Bulk modulus, mean nearest-neighbour distance and band gap in crystals with the rock-salt structure from calculations

For 14 crystals with the rock-salt structure, the bulk modulus, mean nearest-neighbour distance and band gap were calculated with rev-vdW-DF2. The calculations were done in CP2K. The table shows the results.

```
crystal,bulk modulus (GPa),mean nearest-neighbour distance (Å),band gap (eV)
TaC,335.4,2.224,0.0
NbN,314.4,2.212,0.0
HfN,277.9,2.255,0.0
InN,158.6,2.359,0.0
CdO,132.2,2.381,0.0
CaO,110.2,2.410,3.7
SrO,88.5,2.598,3.4
YSb,62.8,3.099,0.0
InSe,51.9,2.959,0.0
CaTe,39.2,3.179,1.5
KF,33.0,2.671,6.0
RbF,28.5,2.834,5.5
KH,14.6,2.815,3.4
CsH,10.2,3.178,2.2
```

In most cases, a higher bulk modulus goes with a smaller mean nearest-neighbour distance. One exception can be seen when YSb is compared with KF. YSb has the higher bulk modulus, 62.8 GPa against 33.0 GPa. But its mean nearest-neighbour distance is larger, 3.099 Å against 2.671 Å. Likewise, CaTe and KH go against the tendency. The bulk modulus is higher for CaTe (39.2 GPa) than for KH (14.6 GPa). The mean nearest-neighbour distance of CaTe (3.179 Å) is nevertheless larger than that of KH (2.815 Å). A mean bulk modulus of 250.3 GPa is found for the 3 crystals that contain nitrogen. The remaining crystals give a mean of 82.4 GPa.